The table below lists the bulk modulus and formation energy of 18 crystals of space group Pm-3m, all calculated with r2SCAN in the unnamed code.

```
crystal    bulk modulus (GPa)  formation energy (eV/atom)
YAl3N4                    219                     -1.0859
Na3LiH4                    26                     -0.2917
LaB6                      180                     -0.6285
Ca3SnO                     60                     -1.8073
CsRb3H4                    11                     -0.2513
Ca3TaO4                   152                     -2.5488
Nb4C3N                    315                     -0.8002
Sr3SnO                     49                     -1.7018
Si4Ge3Sn                   84                      0.5134
Sc3NbN4                   245                     -1.9941
TaW3C4                    373                     -0.0028
CaSn3Se3S                  54                     -0.8855
Si4GeSn3                   77                      0.4936
Y4BiSb3                    62                     -1.3488
YGa3N4                    190                     -0.3537
TaMo3C4                   344                     -0.1044
YIn3N4                    175                     -0.4068
Ta3WC4                    349                     -0.4811
```

Of all the crystals in the table, TaW3C4 has the highest bulk modulus (373 GPa) and CsRb3H4 the lowest (11 GPa). For these crystals, the bulk modulus does not follow the formation energy in any obvious way.